The work function and net spin moment per atom of some films that contain nickel

Below are 10 films that contain nickel. Their work function and net spin moment per atom come from calculations with WC in SIESTA 5.4.2. The structures used here come from an earlier relaxation with PBE.

| crystal | crystal structure | film | work function (eV) | net moment per atom (μB) |
|---|---|---|---|---|
| VNiSi(110) | half-Heusler | 5.8 Å | 4.427 | 0.13 |
| Ni3Pd(111) | Cu3Au type | 6.3 Å | 5.066 | 0.66 |
| ZnFeNiSn(110) | P4mm | 8.6 Å | 4.218 | 0.68 |
| CoNi3Pd2(010) | Amm2 | 5.6 Å | 4.644 | 0.80 |
| Cr2NiTe4(001) | C2/m | 11.9 Å | 4.575 | 0.88 |
| MnNiTe2(10-10) | P-3m1 | 3.5 Å | 4.502 | 0.98 |
| FeNi3(111) | Cu3Au type | 8.2 Å | 4.978 | 1.22 |
| Fe2NiPt(110) | Pmmm | 4.3 Å | 4.844 | 1.77 |
| Fe3Ni2(001) | C2/m | 16.5 Å | 4.369 | 1.88 |
| MnFe2CoNi2(001) | P2/m | 12.2 Å | 4.717 | 2.03 |

Looking at the work function and the net spin moment per atom together, we find no clear relation between them. The mean net spin moment per atom is 1.52 μB for the 5 crystals that contain iron. It is 0.69 μB for the other crystals.